Each row is one of 8 elemental crystals. The columns hold the density of states near the Fermi level and Fermi velocity. We calculated them in FLEUR MaX-R8.1 with PBEsol+SOC. We did not relax the structures with the same method. That step was done with r2SCAN.

<table>
<tr><th>crystal</th><th>DOS within 0.2 eV of the Fermi level (states/eV per atom)</th><th>mean Fermi velocity (×10⁵ m/s)</th></tr>
<tr><td>Ta (bcc)</td><td>1.42</td><td>5.707</td></tr>
<tr><td>Zr (P6/mmm)</td><td>1.02</td><td>3.213</td></tr>
<tr><td>Bi (Pm-3m)</td><td>0.59</td><td>12.080</td></tr>
<tr><td>Te (Pm-3m)</td><td>0.58</td><td>14.183</td></tr>
<tr><td>Sb (Pm-3m)</td><td>0.51</td><td>15.009</td></tr>
<tr><td>Se (Pm-3m)</td><td>0.51</td><td>15.188</td></tr>
<tr><td>As (Pm-3m)</td><td>0.43</td><td>16.133</td></tr>
<tr><td>Al (fcc)</td><td>0.39</td><td>14.849</td></tr>
</table>

Of all crystals here, As has the highest Fermi velocity: 16.133 ×10⁵ m/s. Zr has the lowest Fermi velocity: 3.213 ×10⁵ m/s. The density of states near the Fermi level and the Fermi velocity mostly move in opposite directions here. Where the density of states near the Fermi level is higher, the Fermi velocity is usually lower. Compare Se with Al. The density of states near the Fermi level is 0.51 states/eV per atom for Se and 0.39 states/eV per atom for Al. By the tendency, you would expect the opposite of what we find: the Fermi velocity of Se is higher, 15.188 ×10⁵ m/s against 14.849 ×10⁵ m/s.